The table lists the formation energy and volume per atom of 16 crystals of space group Amm2, calculated with PBE in VASP. Synthesisability is outside the scope of these calculations, and some entries are hypothetical.

\begin{tabular}{lrr}
\hline
crystal & formation energy (eV/atom) & volume per atom (Å³) \\
\hline
Ni3Pd2PtSi3 & -0.63 & 12.82 \\
Al13Co2Sn & 0.03 & 16.15 \\
Ta2Cu2P3Cl3 & -0.40 & 18.17 \\
ZrTiS3O & -1.68 & 18.47 \\
CsRbAu2Se2 & -0.78 & 37.73 \\
VInPt & -0.18 & 17.15 \\
Mn5Fe5Si6 & -0.37 & 11.86 \\
InAu2 & -0.10 & 20.19 \\
La4Fe3Si5 & -0.47 & 20.91 \\
CsNa2S3 & -0.80 & 31.01 \\
RbLaZrHfO6 & -3.24 & 14.47 \\
NiPd3Pt2Si3 & -0.69 & 14.11 \\
Ba2ScTaO6 & -3.13 & 14.52 \\
WMoSi2Ge2 & -0.20 & 14.52 \\
Sr2Zr2Se5S & -1.50 & 27.87 \\
Zr3CoPd2Ge3 & -0.79 & 16.83 \\
\hline
\end{tabular}

The formation energy does not follow the volume per atom in any clear way. The volume per atom of RbLaZrHfO6 (14.47 Å³) is close to that of WMoSi2Ge2 (14.52 Å³). Their formation energies, -3.24 eV/atom and -0.20 eV/atom, are not.